This table holds the mean nearest-neighbour distance and density for 8 crystals of space group Imm2. None of it is measured: the numbers were computed with PBE, using GPAW 26.7.0. We list the mean atomic mass for reference only, since it comes from the formula and not from the calculations.

| crystal | mean nearest-neighbour distance (Å) | mean atomic mass (u) | density (g/cm³) |
|---|---|---|---|
| GeAs2Te2S2 | 2.46 | 77.40 | 5.03 |
| Zn3SeO2 | 2.08 | 51.18 | 5.55 |
| Hg3TeSe2 | 2.74 | 147.89 | 7.51 |
| GaIn4Sb5 | 2.79 | 113.78 | 5.43 |
| HfReTe2S2 | 2.55 | 114.00 | 7.57 |
| B3P2N | 1.73 | 18.06 | 3.09 |
| Cu2SnS3 | 2.34 | 57.00 | 4.57 |
| Si4GeC | 2.20 | 32.83 | 3.13 |

There is a rough trend in the table: a higher density mostly comes with a higher mean atomic mass. For Zn3SeO2 and GeAs2Te2S2 the rule breaks down. The density is 5.55 g/cm³ for Zn3SeO2 and 5.03 g/cm³ for GeAs2Te2S2, while the mean atomic mass is 51.18 u for Zn3SeO2 and 77.40 u for GeAs2Te2S2, so the mean atomic mass of Zn3SeO2 is lower. The lower density of GeAs2Te2S2 compared with Zn3SeO2, despite its heavier atoms, comes from the room they take up: 25.6 Å³ per atom against 15.3 Å³. Density is the mean atomic mass divided by the volume per atom, so nothing else is needed to explain it. The highest density belongs to HfReTe2S2, with 7.57 g/cm³, and the lowest density to B3P2N, with 3.09 g/cm³.